Films with (11-20) faces, calculated electron affinity, minimum direct gap and ionisation energy

The table lists the electron affinity, minimum direct gap and ionisation energy of 9 films with (11-20) faces, calculated with r2SCAN+D3(BJ) in VASP 6.6.1. The crystal structures were relaxed beforehand with r2SCAN, a different method from the one used for these values.

<table>
<tr><th>crystal</th><th>crystal structure</th><th>film</th><th>electron affinity (eV)</th><th>minimum direct gap (eV)</th><th>ionisation energy (eV)</th></tr>
<tr><td>AlGaSbAs(11-20)</td><td>R3m</td><td>4.2 Å</td><td>3.6</td><td>1.9</td><td>5.433</td></tr>
<tr><td>Ca2PI(11-20)</td><td>R-3m</td><td>17.2 Å</td><td>2.2</td><td>1.7</td><td>3.950</td></tr>
<tr><td>Mg3HgSe2S2(11-20)</td><td>P3m1</td><td>6.2 Å</td><td>3.7</td><td>2.5</td><td>6.124</td></tr>
<tr><td>Hg2TeS(11-20)</td><td>R3m</td><td>8.8 Å</td><td>4.4</td><td>1.0</td><td>5.393</td></tr>
<tr><td>Li2HCl(11-20)</td><td>R-3m</td><td>5.0 Å</td><td>1.3</td><td>4.0</td><td>5.332</td></tr>
<tr><td>AlInSbP(11-20)</td><td>R3m</td><td>4.3 Å</td><td>3.6</td><td>2.1</td><td>5.550</td></tr>
<tr><td>InBSb2(11-20)</td><td>P3m1</td><td>6.1 Å</td><td>3.9</td><td>0.4</td><td>4.036</td></tr>
<tr><td>CsSbF6(11-20)</td><td>R-3</td><td>3.8 Å</td><td>3.3</td><td>6.5</td><td>9.809</td></tr>
<tr><td>Zn2TeSe(11-20)</td><td>P3m1</td><td>6.3 Å</td><td>3.3</td><td>2.6</td><td>5.892</td></tr>
</table>

- The minimum direct gap is largest for CsSbF6(11-20), at 6.5 eV, and smallest for InBSb2(11-20), at 0.4 eV.
- In general, the minimum direct gap is larger where the ionisation energy is higher.
- AlInSbP(11-20) departs from this tendency: its ionisation energy is higher than that of Li2HCl(11-20) (5.550 eV against 5.332 eV), yet its minimum direct gap is smaller (2.1 eV against 4.0 eV).
- The ionisation energy of Hg2TeS(11-20) (5.393 eV) is close to that of Li2HCl(11-20) (5.332 eV). Their minimum direct gap, however, differs clearly, at 1.0 eV and 4.0 eV.